### Density, volume per atom and density of states near the Fermi level of selected crystals of space group Pmn2_1 that contain germanium

The table lists the density, volume per atom and density of states near the Fermi level of 11 crystals of space group Pmn2_1 that contain germanium, calculated with PBE in CP2K 2026.2. The mean atomic mass column is obtained from the formula, not from the calculations.

```json
[
  {"crystal": "Ge2SnPb", "density (g/cm³)": 6.1, "volume per atom (Å³)": 31.9, "DOS within 0.2 eV of the Fermi level (states/eV per atom)": 0.1, "mean atomic mass (u)": 118},
  {"crystal": "AuRhGe2", "density (g/cm³)": 10.7, "volume per atom (Å³)": 17.2, "DOS within 0.2 eV of the Fermi level (states/eV per atom)": 0.3, "mean atomic mass (u)": 111},
  {"crystal": "AuRuGe2", "density (g/cm³)": 10.8, "volume per atom (Å³)": 17.0, "DOS within 0.2 eV of the Fermi level (states/eV per atom)": 0.4, "mean atomic mass (u)": 111},
  {"crystal": "CuAuGe2", "density (g/cm³)": 9.2, "volume per atom (Å³)": 18.4, "DOS within 0.2 eV of the Fermi level (states/eV per atom)": 0.4, "mean atomic mass (u)": 101},
  {"crystal": "IrRuSiGe", "density (g/cm³)": 11.2, "volume per atom (Å³)": 14.6, "DOS within 0.2 eV of the Fermi level (states/eV per atom)": 0.3, "mean atomic mass (u)": 99},
  {"crystal": "TiIrGe2", "density (g/cm³)": 9.7, "volume per atom (Å³)": 16.5, "DOS within 0.2 eV of the Fermi level (states/eV per atom)": 0.6, "mean atomic mass (u)": 96},
  {"crystal": "CoPtSiGe", "density (g/cm³)": 10.2, "volume per atom (Å³)": 14.4, "DOS within 0.2 eV of the Fermi level (states/eV per atom)": 0.2, "mean atomic mass (u)": 89},
  {"crystal": "CoIrSiGe", "density (g/cm³)": 10.4, "volume per atom (Å³)": 14.0, "DOS within 0.2 eV of the Fermi level (states/eV per atom)": 0.7, "mean atomic mass (u)": 88},
  {"crystal": "NiIrSiGe", "density (g/cm³)": 10.2, "volume per atom (Å³)": 14.3, "DOS within 0.2 eV of the Fermi level (states/eV per atom)": 0.2, "mean atomic mass (u)": 88},
  {"crystal": "TiTaSiGe", "density (g/cm³)": 8.4, "volume per atom (Å³)": 16.3, "DOS within 0.2 eV of the Fermi level (states/eV per atom)": 0.6, "mean atomic mass (u)": 82},
  {"crystal": "TiNiGe2", "density (g/cm³)": 6.9, "volume per atom (Å³)": 15.2, "DOS within 0.2 eV of the Fermi level (states/eV per atom)": 0.5, "mean atomic mass (u)": 63}
]
```

Ge2SnPb has the largest volume per atom in the table (31.9 Å³) and CoIrSiGe the smallest (14.0 Å³). The volume per atom and the mean atomic mass tend to rise together.

TiTaSiGe and CoPtSiGe go against this: TiTaSiGe has the larger volume per atom (16.3 Å³ against 14.4 Å³), yet its mean atomic mass is lower (82 u against 89 u). Likewise, TiNiGe2 and CoIrSiGe do not follow the pattern. TiNiGe2 has the larger volume per atom, 15.2 Å³ against 14.0 Å³. Its mean atomic mass, however, is lower than the one obtained for CoIrSiGe: 63 u compared with 88 u. Calculations of this sort leave open whether all these crystals can be made. Some have so far existed only on paper.